# Crystals that contain lead: band gap, longitudinal speed of sound, shear modulus and elastic constant C12

Listed below are the band gap, longitudinal speed of sound, shear modulus and elastic constant C12 of 9 crystals that contain lead, as calculated in VASP with r2SCAN. These results do not indicate whether all of the crystals can be made. Some of them remain purely theoretical.

| crystal | band gap (eV) | longitudinal speed of sound (km/s) | shear modulus (GPa) | C12 (GPa) |
|---|---|---|---|---|
| Cd3PbTe4 (P-43m) | 0.77 | 2.689 | 4 | 32 |
| La3Pb (Cu3Au type) | 0.00 | 2.991 | 21 | 32 |
| Rh3Pb2Te2 (R-3m) | 0.00 | 3.552 | 40 | 63 |
| Pt3Pb (Cu3Au type) | 0.00 | 3.661 | 47 | 172 |
| Sr3PbO (Pm-3m) | 0.00 | 4.101 | 39 | 23 |
| MgSnPbS3 (P3m1) | 0.35 | 4.491 | 33 | 43 |
| FeCo2Pb (Heusler) | 0.00 | 4.583 | 58 | 132 |
| TaPbAsO6 (P312) | 1.97 | 4.937 | 50 | 138 |
| BaNb2PbO6 (Fm-3m) | 0.00 | 6.046 | 68 | 116 |

Among these crystals, the longitudinal speed of sound is highest for BaNb2PbO6 (6.046 km/s) and lowest for Cd3PbTe4 (2.689 km/s). As a general tendency, rather than a rule, the crystals with a higher shear modulus are also those with a higher longitudinal speed of sound. Rh3Pb2Te2 departs from this tendency: its shear modulus is higher than that of MgSnPbS3 (40 GPa against 33 GPa), yet its longitudinal speed of sound is lower (3.552 km/s against 4.491 km/s).